Crystals of space group R-3m that contain cobalt and their calculated mean nearest-neighbour distance, formation energy and maximum atomic spin moment

The following table summarises the mean nearest-neighbour distance, formation energy and maximum atomic spin moment obtained so far for 7 crystals of space group R-3m that contain cobalt. Every value comes from a calculation with PBEsol, run in the unnamed plane-wave code.

| crystal | mean nearest-neighbour distance (Å) | formation energy (eV/atom) | max. spin moment of an atom (μB) |
|---|---|---|---|
| Co3Au3Sn2 | 2.57 | 0.140 | 1.676 |
| Co3Ag3Sn2 | 2.58 | 0.182 | 1.522 |
| HfCo3 | 2.49 | -0.217 | 1.072 |
| Co2Ni2Pd | 2.45 | 0.090 | 1.815 |
| CoNi6Pt | 2.38 | 0.093 | 1.937 |
| Co3Cu3Sn2 | 2.52 | 0.092 | 1.567 |
| AlCoAg2 | 2.73 | 0.215 | 1.815 |

The mean nearest-neighbour distance ranges from 2.38 Å for CoNi6Pt up to 2.73 Å for AlCoAg2. On the whole, crystals with a higher formation energy also tend to have a larger mean nearest-neighbour distance, although the trend is not without exceptions. Against this trend, CoNi6Pt combines a higher formation energy than HfCo3 (0.093 eV/atom versus -0.217 eV/atom) with a mean nearest-neighbour distance that is smaller (2.38 Å versus 2.49 Å). The values Co3Cu3Sn2 2.52 Å, Co3Ag3Sn2 2.58 Å, Co3Au3Sn2 2.57 Å, where one element is replaced by the next one down its group, show no steady trend in the mean nearest-neighbour distance.